This entry gives shear modulus and transverse speed of sound for 15 crystals of space group P2_1. The values come from MACE-MPA-0 calculations in MACE 0.3.16.

<table>
<tr><th>crystal</th><th>shear modulus (GPa)</th><th>transverse speed of sound (km/s)</th></tr>
<tr><td>HfSiN2O</td><td>32.52</td><td>2.5</td></tr>
<tr><td>Ge4SnPb</td><td>24.06</td><td>2.0</td></tr>
<tr><td>Al2CoPt</td><td>84.27</td><td>3.0</td></tr>
<tr><td>ZrNbNO3</td><td>82.18</td><td>3.8</td></tr>
<tr><td>Zr2TeSO2</td><td>32.48</td><td>2.3</td></tr>
<tr><td>FePtSiGe</td><td>38.66</td><td>1.9</td></tr>
<tr><td>CsAsH2O4</td><td>6.27</td><td>1.4</td></tr>
<tr><td>LuTaO4</td><td>90.98</td><td>3.0</td></tr>
<tr><td>YTaO4</td><td>76.67</td><td>3.2</td></tr>
<tr><td>YNbO4</td><td>63.21</td><td>3.4</td></tr>
<tr><td>Fe2BSb</td><td>33.57</td><td>2.1</td></tr>
<tr><td>Na5InSe2S2</td><td>9.33</td><td>1.8</td></tr>
<tr><td>CoRuSi2</td><td>119.59</td><td>4.0</td></tr>
<tr><td>Al2CoNi</td><td>82.54</td><td>3.8</td></tr>
<tr><td>Al2CuPt</td><td>52.94</td><td>2.4</td></tr>
</table>

The shear modulus follows the transverse speed of sound in most cases. A higher transverse speed of sound tends to mean a higher shear modulus. Compare ZrNbNO3 with LuTaO4. ZrNbNO3 has the higher transverse speed of sound (3.8 km/s against 3.0 km/s), but its shear modulus is lower (82.18 GPa against 90.98 GPa). Crystals that contain cobalt number 3. On average their shear modulus is 95.47 GPa. For the remaining crystals it is 45.24 GPa. For shear modulus, the top value is 119.59 GPa, for CoRuSi2. The bottom value is 6.27 GPa, for CsAsH2O4. These calculations do not show whether all of these crystals can be made. Some exist only on paper.